Table of electron–phonon coupling constant, minimum optical phonon frequency, phonon-limited resistivity at 300 K and longitudinal speed of sound: crystals of space group Immm

Here we compare 10 crystals of space group Immm by their electron–phonon coupling constant, minimum optical phonon frequency, phonon-limited resistivity at 300 K and longitudinal speed of sound. The values are not measured but calculated, with PBEsol in the unnamed code.

| crystal | electron–phonon coupling λ | min. optical phonon at Γ (cm⁻¹) | resistivity from phonons at 300 K (μΩ cm) | longitudinal speed of sound (km/s) |
|---|---|---|---|---|
| NbMo3 | 0.3 | 178.76 | 5 | 6.4 |
| Hf3CN2 | 0.5 | 136.72 | 11 | 6.2 |
| NiRh2 | 0.4 | 159.99 | 12 | 6.2 |
| Zr3CN2 | 0.5 | 187.24 | 12 | 8.2 |
| HfTi2C3 | 0.2 | 215.59 | 16 | 7.9 |
| Sc2AlSi2 | 0.3 | 157.98 | 19 | 7.8 |
| Hf2AlSi2 | 0.4 | 91.97 | 22 | 5.4 |
| Ti2VC3 | 0.5 | 240.35 | 24 | 10.3 |
| Nb2PtSi2 | 0.3 | 114.00 | 25 | 6.2 |
| Nb2CoSi2 | 0.3 | 126.44 | 30 | 7.5 |

The highest minimum optical phonon frequency in the table belongs to Ti2VC3, at 240.35 cm⁻¹, and the lowest to Hf2AlSi2, at 91.97 cm⁻¹. By and large, longitudinal speed of sound and minimum optical phonon frequency rise together in this table, with a higher longitudinal speed of sound usually meaning a higher minimum optical phonon frequency.

Compare Nb2CoSi2 with NiRh2. The longitudinal speed of sound of Nb2CoSi2 is 7.5 km/s, that of NiRh2 6.2 km/s, and yet the minimum optical phonon frequency of Nb2CoSi2 (126.44 cm⁻¹) is lower than that of NiRh2 (159.99 cm⁻¹). The mean minimum optical phonon frequency is 122.60 cm⁻¹ for the 4 crystals that contain silicon and 186.44 cm⁻¹ for the rest of the table.